Films with (010) faces that contain nitrogen: surface energy and work function

The table below lists the surface energy and work function of 8 films with (010) faces that contain nitrogen. All values were calculated with r2SCAN in GPAW.

\begin{tabular}{lrrrr}
\hline
crystal & crystal structure & film & surface energy (J/m²) & work function (eV) \\
\hline
Ta5NbC3N3(010) & Amm2 & 4.5 Å & 3.53 & 4.488 \\
HfTiN(010) & Cmmm & 14.9 Å & 2.79 & 3.591 \\
ZrHfN2(010) & C2/m & 7.9 Å & 2.65 & 4.010 \\
HfTi3N2(010) & Amm2 & 13.9 Å & 2.34 & 3.614 \\
Ti2NbCN2(010) & Imm2 & 8.6 Å & 1.60 & 2.967 \\
ZrNb2CN2(010) & Immm & 6.7 Å & 1.49 & 2.772 \\
ZrTiNbN3(010) & Imm2 & 6.6 Å & 1.48 & 2.527 \\
Nb2CrCN2(010) & Imm2 & 8.6 Å & 1.34 & 3.398 \\
\hline
\end{tabular}

Ta5NbC3N3(010) came out with the largest work function, 4.488 eV, and ZrTiNbN3(010) with the smallest work function, 2.527 eV. Crystals with a higher surface energy tended to have a larger work function as well. ZrNb2CN2(010) and Nb2CrCN2(010) went against this. With 1.49 J/m², ZrNb2CN2(010) had a higher surface energy than Nb2CrCN2(010), which had 1.34 J/m². Even so, the work function of ZrNb2CN2(010), 2.772 eV, was smaller than that of Nb2CrCN2(010), 3.398 eV.